For 7 point defects in crystals that contain hafnium, the maximum shift of a host atom and outward shift of the neighbours were calculated with PBEsol using the unnamed code, and the results are given below.

| crystal | crystal structure | defect | max. shift of a host atom (Å) | mean outward shift of neighbours (Å) |
|---|---|---|---|---|
| Hf2Te3S3 | – | Te-on-S antisite (site 1 of 3), sheet, cell of 32 atoms | 0.251 | −0.147 |
| Hf2AgSb3 | P-4m2 | Ag vacancy, cell of 23 atoms | 0.092 | −0.052 |
| HfTi2WO8 | Pmm2 | Hf-on-Ti antisite (site 2 of 2), cell of 24 atoms | 0.342 | 0.029 |
| HfRh3 | Cu3Au type | Hf-on-Rh antisite, cell of 32 atoms | 0.175 | 0.045 |
| Ba2HfTiO6 | Fm-3m | Hf-on-Ti antisite, cell of 40 atoms | 0.060 | 0.060 |
| HfReSi | P-62m | Hf-on-Re antisite, cell of 27 atoms | 0.086 | 0.064 |
| MgHf3N4 | Pm-3m | Mg vacancy, cell of 31 atoms | 0.083 | 0.083 |

The outward shift of the neighbours generally runs against the maximum shift of a host atom: a larger maximum shift of a host atom mostly comes with a smaller outward shift of the neighbours. The Hf-on-Ti antisite in HfTi2WO8 has a larger maximum shift of a host atom than the Te-on-S antisite in Hf2Te3S3 (0.342 Å against 0.251 Å), yet its outward shift of the neighbours is larger: 0.029 Å against −0.147 Å.